The density of states near the Fermi level, energy above the bulk and net spin moment per atom given here for 9 sheets that contain oxygen are computed values. They come from PBE+D3(BJ) calculations carried out with VASP.

| crystal | form | DOS within 0.2 eV of the Fermi level (states/eV per atom) | energy above the bulk (J/m²) | net moment per atom (μB) |
|---|---|---|---|---|
| CoSO | single layer | 0.741 | 0.6 | 0.333 |
| V2CO2 | 2 layers | 0.769 | 0.5 | 0.148 |
| CoNiO4 | 2 layers | 0.456 | 0.4 | 0.166 |
| CoO2 | 2 layers | 0.761 | 0.3 | 0.327 |
| CrCo3O8 | single layer | 0.753 | 0.3 | 0.266 |
| MnCo2O6 | single layer | 0.740 | 0.3 | 0.527 |
| FeCoO4 | 2 layers | 0.601 | 0.3 | 0.500 |
| VClO | 2 layers | 0.743 | 0.3 | 0.667 |
| Mn2FeO6 | single layer | 0.546 | 0.2 | 0.889 |

Energy above the bulk and net spin moment per atom tend to move in opposite directions. Where the energy above the bulk is higher, the net spin moment per atom is usually smaller. Compare CoSO with CoNiO4. The energy above the bulk is 0.6 J/m² for CoSO and 0.4 J/m² for CoNiO4. The net spin moment per atom, however, is 0.333 μB for CoSO and 0.166 μB for CoNiO4, so that of CoSO is larger.